Results for crystals of space group P4mm that contain carbon: formation energies

For 21 crystals of space group P4mm that contain carbon, the formation energies were calculated with PBEsol in GPAW. The values are collected in the following table. The mean atomic mass requires no calculation, since it is determined by the formula alone.

| crystal | formation energy (eV/atom) | mean atomic mass (u) |
|---|---|---|
| Li2Fe2CS | −0.35 | 28.27 |
| Nb2W2CN | −0.63 | 96.58 |
| KIn2AsC | 0.45 | 71.13 |
| Na2Mg2CS | −0.22 | 23.11 |
| NaTi2PC | −0.39 | 32.34 |
| CsLuScAsC | −0.38 | 87.95 |
| CsY2AsC | −0.33 | 79.53 |
| Hf5Nb3C8 | −0.86 | 79.20 |
| BaPd2TeC | −0.09 | 97.96 |
| CsLu2AsC | −0.34 | 113.96 |
| BaPd2CS | −0.22 | 78.85 |
| Ca2LaPC | −0.43 | 52.41 |
| Na2Zn2CS | −0.05 | 36.80 |
| KIn2SbC | 0.53 | 80.50 |
| KIn2PC | 0.46 | 62.34 |
| CsSc2AsC | −0.44 | 61.95 |
| Li2Ni2CS | −0.23 | 29.22 |
| Na2Ni2CS | −0.06 | 34.57 |
| Zr2Nb2CN | −0.73 | 65.71 |
| Na2Mn2CS | −0.19 | 33.32 |
| Nb2Cr2CN | −0.65 | 52.64 |

The mean atomic mass and the formation energy show no clear relation in this table. With 0.53 eV/atom, the formation energy of KIn2SbC is the highest in the table. That of Hf5Nb3C8, −0.86 eV/atom, is the lowest.

Of the crystals in the table, 3 contain indium. Their mean formation energy is 0.48 eV/atom, against −0.37 eV/atom for the others. Hf5Nb3C8 and KIn2SbC differ little in mean atomic mass (79.20 u and 80.50 u) but markedly in formation energy (−0.86 eV/atom and 0.53 eV/atom).